Using VASP 6.6.1 with HSE06, we computed the minimum direct gaps of 12 crystals with the fluorite structure. The table gives the values. Before these calculations, all structures had already been relaxed with PBEsol. We did not compute the mean atomic mass. It was obtained from the chemical formula.

```
crystal  mean atomic mass (u)  minimum direct gap (eV)
SnO2                     50.2                    2.997
HfO2                     70.2                    5.503
SrBr2                    82.5                    5.624
PbCl2                    92.7                    5.220
BaF2                     58.4                    8.959
PbF2                     81.7                    5.898
CaH2                     14.0                    4.191
SrCl2                    52.8                    6.825
SrF2                     41.9                    9.195
CeO2                     57.4                    3.745
HgF2                     79.5                    2.876
CaF2                     26.0                    9.757
```

At the top of the range for minimum direct gap was CaF2 with 9.757 eV. At the bottom was HgF2 with 2.876 eV. In this table, the minimum direct gap and the mean atomic mass showed no clear relation to each other.